Density, band gap and volume per atom of crystals of space group Fm-3m that contain fluorine

For 11 crystals of space group Fm-3m that contain fluorine I give here the density, band gap and volume per atom. The values come from my own calculations with AM05, run in SIESTA 5.4.2. The mean atomic mass in the table is not a result of the calculations. It follows directly from the formula. Some of these crystals exist only on paper, and calculations like these do not show whether all of them can be made.

```
crystal   density (g/cm³)  mean atomic mass (u)  band gap (eV)  volume per atom (Å³)
KCr2TlF6            5.307                 46.15           0.00                 14.44
Cs2PtF6             5.160                 63.88           2.74                 20.56
Cs2PdF6             4.554                 54.03           2.22                 19.70
RbKCd2F6            4.394                 46.34           3.17                 17.51
Cs2CrF6             3.999                 47.98           0.00                 19.92
Rb2MnF6             3.533                 37.76           2.40                 17.75
NaSbF6              2.874                 32.34           4.44                 18.68
K2NaScF6            2.772                 26.01           6.91                 15.58
NaAsF6              2.613                 26.49           4.67                 16.83
NaPF6               2.304                 20.99           7.17                 15.13
NaNF6               2.187                 18.87           1.56                 14.33
```

On the whole, the mean atomic mass is higher where the volume per atom is larger. The mean atomic mass of NaAsF6 is lower than that of KCr2TlF6 (26.49 u against 46.15 u), even though NaAsF6 has the larger volume per atom (16.83 Å³ against 14.44 Å³). The volume per atom ranges from 14.33 Å³ for NaNF6 to 20.56 Å³ for Cs2PtF6.